Computed density and volume per atom across crystals that contain indium

Calculated density and volume per atom for 9 crystals that contain indium (PBEsol, SIESTA 5.4.2). The mean atomic mass is not a calculated result but follows from the formula.

| crystal | density (g/cm³) | volume per atom (Å³) | mean atomic mass (u) |
|---|---|---|---|
| Al3InB2N6 (Cm) | 3.54 | 11.8 | 25.1 |
| Sc3InO6 (Cm) | 4.67 | 12.3 | 34.6 |
| AlGa2InO6 (P-3m1) | 5.76 | 10.9 | 37.7 |
| AlIn3N4 (R3m) | 6.14 | 14.5 | 53.4 |
| GaInCu2Se4 (I-4) | 5.60 | 23.2 | 78.4 |
| AlIn5Sb4N2 (P3m1) | 5.69 | 27.1 | 93.0 |
| In4Ag3AuI4N4 (C2) | 6.70 | 23.9 | 96.5 |
| In4Se3 (R-3m) | 6.33 | 26.1 | 99.5 |
| In3Au2Sb (R3m) | 9.87 | 24.1 | 143.4 |

Of all entries, In3Au2Sb shows the highest density (9.87 g/cm³) and Al3InB2N6 the lowest (3.54 g/cm³). There is a general tendency here for a higher density to go with a higher mean atomic mass. Compare AlGa2InO6 with GaInCu2Se4: AlGa2InO6 has the higher density (5.76 g/cm³ against 5.60 g/cm³) but the lower mean atomic mass (37.7 u against 78.4 u). AlIn3N4 and AlIn5Sb4N2 likewise break the pattern. Although the density of AlIn3N4 is higher (6.14 g/cm³ against 5.69 g/cm³), its mean atomic mass is lower (53.4 u against 93.0 u). AlIn5Sb4N2 is the less dense of the two even though its atoms are heavier. The reason is that they take up more room: 27.1 Å³ per atom against 14.5 Å³ for AlIn3N4. For AlGa2InO6 and AlIn5Sb4N2 the density is almost equal (5.76 g/cm³, 5.69 g/cm³), while the mean atomic mass is 37.7 u for the first and 93.0 u for the second.